Electron affinity, ionisation energy and band gap for films with (100) faces

Here are electron affinity, ionisation energy and band gap for 7 films with (100) faces. The calculations used LDA and were carried out in SIESTA. The crystal structures were relaxed with PBEsol before these calculations.

| crystal | crystal structure | film | electron affinity (eV) | ionisation energy (eV) | band gap (eV) |
|---|---|---|---|---|---|
| ZrO2(100) | P4_2/nmc | 10.8 Å | 2.7 | 6.0 | 3.363 |
| Si2CN4(100) | Aea2 | 11.0 Å | 3.2 | 6.8 | 3.579 |
| K2PtH4(100) | I4/mmm | 5.7 Å | 1.9 | 4.8 | 2.951 |
| AlGaInAs3(100) | Imm2 | 8.2 Å | 4.1 | 5.1 | 0.964 |
| TaNO(100) | C2/m | 12.4 Å | 4.9 | 7.0 | 2.101 |
| LiMnPO4(100) | I-4 | 9.7 Å | 4.4 | 5.7 | 1.319 |
| CsHF2(100) | I4/mcm | 6.1 Å | 0.9 | 7.7 | 6.769 |

Where the band gap is larger, the electron affinity is usually smaller. Si2CN4(100) and K2PtH4(100) run against this tendency. The band gap of Si2CN4(100) is larger, at 3.579 eV against 2.951 eV. Yet its electron affinity is larger, at 3.2 eV against 1.9 eV. The band gap ranges from 0.964 eV for AlGaInAs3(100) to 6.769 eV for CsHF2(100).